# Maximum shift of a host atom and density of states near the Fermi level of point defects in crystals that contain cadmium

This entry collects maximum shift of a host atom and density of states near the Fermi level of 6 point defects in crystals that contain cadmium. We calculated everything with PBE, using the unnamed code.

\begin{tabular}{lrrrr}
\hline
crystal & crystal structure & defect & max. shift of a host atom (Å) & DOS within 0.4 eV of the Fermi level (states/eV per atom) \\
\hline
Ti2CdPb & I4/mmm & Cd interstitial, cell of 33 atoms & 0.819 & 0.955 \\
CaZn4CdGe2 & R-3m & Ge vacancy, cell of 31 atoms & 0.648 & 0.337 \\
CdCu3O4 & P3m1 & O vacancy (site 3 of 4), cell of 31 atoms & 0.391 & 0.819 \\
Zn2Cd4PdPt & Pmm2 & Cd vacancy (site 1 of 4), cell of 31 atoms & 0.279 & 0.348 \\
CdSnTeSe & R3m & Sn-on-Se antisite, cell of 28 atoms & 0.158 & 0.234 \\
Be4CdCu & F-43m & Cu-on-Be antisite, cell of 24 atoms & 0.055 & 0.138 \\
\hline
\end{tabular}

The maximum shift of a host atom runs from 0.055 Å for the Cu-on-Be antisite in Be4CdCu up to 0.819 Å for the Cd interstitial in Ti2CdPb. On the whole, crystals with a larger maximum shift of a host atom also have a higher density of states near the Fermi level, though not every pair follows this. Not every pair follows it. For the Ge vacancy in CaZn4CdGe2 the maximum shift of a host atom is 0.648 Å and for the O vacancy in CdCu3O4 it is 0.391 Å, but the density of states near the Fermi level of the Ge vacancy in CaZn4CdGe2 (0.337 states/eV per atom) is lower than that of the O vacancy in CdCu3O4 (0.819 states/eV per atom).